# Poisson's ratio, transverse speed of sound and longitudinal speed of sound of crystals of space group Imm2 that contain tellurium

Below, 11 crystals of space group Imm2 that contain tellurium with their Poisson's ratio, transverse speed of sound and longitudinal speed of sound, each value calculated at the PBEsol level in VASP.

```
crystal      Poisson's ratio  transverse speed of sound (km/s)  longitudinal speed of sound (km/s)
Hg3Te2Se                0.36                               1.3                                 2.8
Cd2Hg3Te4Se             0.35                               1.4                                 3.0
Cd3Te2Se                0.35                               1.6                                 3.3
MgCdHgTe3               0.35                               1.5                                 3.1
CdHg4Te5                0.35                               1.4                                 2.8
Zn5TeSe2S2              0.31                               2.4                                 4.6
Zn3TeSeS                0.31                               2.3                                 4.4
Zn5TeSeS3               0.30                               2.5                                 4.6
Zn3Te2Se                0.30                               2.1                                 4.0
In2Te3                  0.26                               1.5                                 2.7
AlGaTeS2                0.21                               2.3                                 3.8
```

Longitudinal speed of sound decreases steadily down the group: Zn3Te2Se 4.0 km/s, Cd3Te2Se 3.3 km/s, Hg3Te2Se 2.8 km/s. As a rule, transverse speed of sound and longitudinal speed of sound go up together here: a higher transverse speed of sound mostly comes with a higher longitudinal speed of sound. In2Te3 and Cd2Hg3Te4Se do not fit the tendency. The transverse speed of sound of In2Te3 is higher (1.5 km/s against 1.4 km/s), while its longitudinal speed of sound is lower (2.7 km/s against 3.0 km/s). Splitting the table, the 4 crystals that contain zinc average 4.4 km/s in longitudinal speed of sound, against 3.1 km/s for all others.